This table holds degree of spin polarisation near the Fermi level, maximum zone-centre phonon frequency without LO shift and mean nearest-neighbour distance for 8 crystals that contain gadolinium. The values come from PBEsol calculations run in VASP 6.6.1.

```json
[
  {"crystal": "GdSn3 (Cu3Au type)", "degree of spin polarisation (%)": 28, "max. phonon at Γ, no LO shift (cm⁻¹)": 138.71, "mean nearest-neighbour distance (Å)": 3.285},
  {"crystal": "GdC2 (I4/mmm)", "degree of spin polarisation (%)": 30, "max. phonon at Γ, no LO shift (cm⁻¹)": 1638.31, "mean nearest-neighbour distance (Å)": 1.687},
  {"crystal": "Gd3InN (Pm-3m)", "degree of spin polarisation (%)": 32, "max. phonon at Γ, no LO shift (cm⁻¹)": 368.93, "mean nearest-neighbour distance (Å)": 2.607},
  {"crystal": "GdO (zinc blende)", "degree of spin polarisation (%)": 33, "max. phonon at Γ, no LO shift (cm⁻¹)": 225.95, "mean nearest-neighbour distance (Å)": 2.296},
  {"crystal": "GdS (rock salt)", "degree of spin polarisation (%)": 51, "max. phonon at Γ, no LO shift (cm⁻¹)": 282.33, "mean nearest-neighbour distance (Å)": 2.762},
  {"crystal": "GdYN2 (P4/mmm)", "degree of spin polarisation (%)": 62, "max. phonon at Γ, no LO shift (cm⁻¹)": 412.77, "mean nearest-neighbour distance (Å)": 2.445},
  {"crystal": "GdN (rock salt)", "degree of spin polarisation (%)": 72, "max. phonon at Γ, no LO shift (cm⁻¹)": 157.16, "mean nearest-neighbour distance (Å)": 2.462},
  {"crystal": "GdS (zinc blende)", "degree of spin polarisation (%)": 74, "max. phonon at Γ, no LO shift (cm⁻¹)": 252.92, "mean nearest-neighbour distance (Å)": 2.663}
]
```

Of all entries, GdS (zinc blende) has the highest degree of spin polarisation near the Fermi level (74 %) and GdSn3 the lowest degree of spin polarisation near the Fermi level (28 %). The maximum zone-centre phonon frequencies without LO shift do not follow the degrees of spin polarisation near the Fermi level in any recognisable pattern.